I used MACE 0.3.16 with MACE-MPA-0 to calculate the elastic constant C11, bulk modulus, elastic constant C33 and formation energy for 21 crystals of two elements. The table gives the values I obtained.

<table>
<tr><th>crystal</th><th>C11 (GPa)</th><th>bulk modulus (GPa)</th><th>C33 (GPa)</th><th>formation energy (eV/atom)</th></tr>
<tr><td>MoB2 (I4_1/amd)</td><td>490</td><td>307</td><td>571</td><td>−0.31</td></tr>
<tr><td>Co2Ir (CdI2 type)</td><td>492</td><td>258</td><td>445</td><td>0.08</td></tr>
<tr><td>Si3N4 (P6_3/m)</td><td>414</td><td>239</td><td>502</td><td>−1.17</td></tr>
<tr><td>SiC (wurtzite)</td><td>456</td><td>218</td><td>573</td><td>−0.27</td></tr>
<tr><td>Ta6Cr7 (R-3m)</td><td>315</td><td>211</td><td>280</td><td>−0.07</td></tr>
<tr><td>GeO2 (rutile)</td><td>275</td><td>204</td><td>475</td><td>−1.78</td></tr>
<tr><td>V6Mo (R-3)</td><td>239</td><td>193</td><td>236</td><td>−0.04</td></tr>
<tr><td>Sc2O3 (P-3m1)</td><td>299</td><td>169</td><td>197</td><td>−3.58</td></tr>
<tr><td>FePd (P4/mmm)</td><td>293</td><td>168</td><td>236</td><td>−0.05</td></tr>
<tr><td>Nb2P3 (P-6m2)</td><td>223</td><td>159</td><td>447</td><td>−0.77</td></tr>
<tr><td>Zr3N (R-3c)</td><td>205</td><td>135</td><td>231</td><td>−0.94</td></tr>
<tr><td>Ni2Si5 (P4/mmm)</td><td>164</td><td>128</td><td>285</td><td>−0.13</td></tr>
<tr><td>ThCu2 (P6/mmm)</td><td>150</td><td>101</td><td>132</td><td>−0.21</td></tr>
<tr><td>LaSi6 (P4/nbm)</td><td>140</td><td>98</td><td>148</td><td>−0.03</td></tr>
<tr><td>Ga2Fe (P4/mmm)</td><td>153</td><td>91</td><td>144</td><td>−0.14</td></tr>
<tr><td>CdO (wurtzite)</td><td>127</td><td>91</td><td>97</td><td>−1.14</td></tr>
<tr><td>ScZn5 (P6/mmm)</td><td>135</td><td>80</td><td>180</td><td>−0.21</td></tr>
<tr><td>CaC2 (I4/mmm)</td><td>107</td><td>65</td><td>220</td><td>−0.08</td></tr>
<tr><td>Al5In2 (R-3m)</td><td>61</td><td>53</td><td>81</td><td>0.14</td></tr>
<tr><td>HgSe (wurtzite)</td><td>58</td><td>40</td><td>66</td><td>−0.21</td></tr>
<tr><td>Li9Pb4 (P6_3/mmc)</td><td>41</td><td>24</td><td>60</td><td>−0.28</td></tr>
</table>

The bulk modulus ranges from 24 GPa for Li9Pb4 to 307 GPa for MoB2. Crystals with a higher bulk modulus mostly have a higher elastic constant C11 as well, though this is a tendency and not a strict rule. An example that breaks the pattern is GeO2 compared with Sc2O3. Its bulk modulus (204 GPa) is higher than that of Sc2O3 (169 GPa), and still its elastic constant C11 (275 GPa) is lower than the 299 GPa of Sc2O3.